**Maximum zone-centre phonon frequency without LO shift, mean nearest-neighbour distance and elastic constant C44 of crystals of space group P4/mmm**

The table lists the maximum zone-centre phonon frequency without LO shift, mean nearest-neighbour distance and elastic constant C44 of 15 crystals of space group P4/mmm, as calculated with PET-OMat-S in UPET.

<table>
<tr><th>crystal</th><th>max. phonon at Γ, no LO shift (cm⁻¹)</th><th>mean nearest-neighbour distance (Å)</th><th>C44 (GPa)</th></tr>
<tr><td>TaNbRh6</td><td>214</td><td>2.752</td><td>180</td></tr>
<tr><td>TiTaC2</td><td>622</td><td>2.203</td><td>158</td></tr>
<tr><td>HfCrC2</td><td>705</td><td>2.196</td><td>126</td></tr>
<tr><td>CoMo3</td><td>251</td><td>2.671</td><td>108</td></tr>
<tr><td>MnFeW2</td><td>174</td><td>2.600</td><td>104</td></tr>
<tr><td>ZnAl3Pt12</td><td>251</td><td>2.751</td><td>94</td></tr>
<tr><td>Zn2CrFe</td><td>241</td><td>2.591</td><td>93</td></tr>
<tr><td>K2NbSbO6</td><td>740</td><td>2.185</td><td>92</td></tr>
<tr><td>Mn2FeSiC</td><td>711</td><td>2.014</td><td>68</td></tr>
<tr><td>CoNiW2</td><td>227</td><td>2.614</td><td>62</td></tr>
<tr><td>Ti2CuPt</td><td>278</td><td>2.692</td><td>61</td></tr>
<tr><td>Y6AlGaC2</td><td>505</td><td>2.635</td><td>60</td></tr>
<tr><td>KPd2As2</td><td>202</td><td>2.739</td><td>32</td></tr>
<tr><td>MgHgS2</td><td>262</td><td>2.715</td><td>32</td></tr>
<tr><td>LaAl7N8</td><td>883</td><td>1.962</td><td>29</td></tr>
</table>

The elastic constant C44 and the maximum zone-centre phonon frequency without LO shift do not appear to be related in any clear way here.